Mean nearest-neighbour distance and surface energy of films that contain caesium

For 6 films that contain caesium, the table gives the mean nearest-neighbour distance and surface energy as calculated with MACE-MPA-0+D3(BJ) using MACE.

| crystal | crystal structure | film | mean nearest-neighbour distance (Å) | surface energy (J/m²) |
|---|---|---|---|---|
| CsTlICl(110) | P4mm | 10.2 Å | 3.1896 | 0.2 |
| Cs2GeI6(111) | Fm-3m | 19.6 Å | 3.0666 | 0.1 |
| Cs2ScCoBr6(10-10) | P-3m1 | 19.7 Å | 2.8557 | 0.2 |
| CsLi2Cl3(110) | Cmcm | 14.6 Å | 2.5071 | 0.2 |
| Cs2CdF4(001) | I4/mmm | 14.9 Å | 2.4877 | 0.3 |
| CsCuO(100) | Cmcm | 11.8 Å | 2.2015 | 0.4 |

Crystals with a larger mean nearest-neighbour distance tend to have a lower surface energy, though not in every case. CsTlICl(110) has a larger mean nearest-neighbour distance than Cs2GeI6(111) (3.1896 Å against 3.0666 Å). Its surface energy, at 0.2 J/m², is nevertheless higher than the 0.1 J/m² of Cs2GeI6(111). At 0.4 J/m², the surface energy of CsCuO(100) is the highest in the table. That of Cs2GeI6(111), at 0.1 J/m², is the lowest.